A table of single layers that contain sulfur and their mean nearest-neighbour distance, electron affinity and minimum direct gap

Here we look at 11 single layers that contain sulfur. For each one, the table gives the mean nearest-neighbour distance, electron affinity and minimum direct gap, calculated with PBE using Quantum ESPRESSO 7.5.

| crystal | mean nearest-neighbour distance (Å) | electron affinity (eV) | minimum direct gap (eV) |
|---|---|---|---|
| Bi2Se2S | 2.90 | 5.09 | 1.266 |
| BiSBr | 2.85 | 5.04 | 1.970 |
| Sb4Se3S3 | 2.58 | 4.34 | 1.214 |
| NbReS4 | 2.41 | 4.49 | 1.535 |
| Al2SeS | 2.40 | 4.00 | 2.666 |
| VReS4 | 2.35 | 4.49 | 1.328 |
| PbPS3 | 2.24 | 4.06 | 2.124 |
| MoS3 | 2.19 | 5.37 | 1.365 |
| SiPS3 | 2.13 | 4.01 | 1.678 |
| Au2SO4 | 1.66 | 4.27 | 2.087 |
| Cu2SO4 | 1.60 | 3.35 | 2.371 |

The electron affinity and the minimum direct gap tend to move in opposite directions: where the electron affinity is larger, the minimum direct gap is mostly smaller. The trend is not followed by BiSBr and Sb4Se3S3. The electron affinity of BiSBr is larger (5.04 eV, against 4.34 eV for Sb4Se3S3), while the minimum direct gap of BiSBr, at 1.970 eV, is larger than the 1.214 eV of Sb4Se3S3. Bi2Se2S and BiSBr are close in electron affinity, 5.09 eV against 5.04 eV, yet they differ clearly in minimum direct gap, 1.266 eV against 1.970 eV.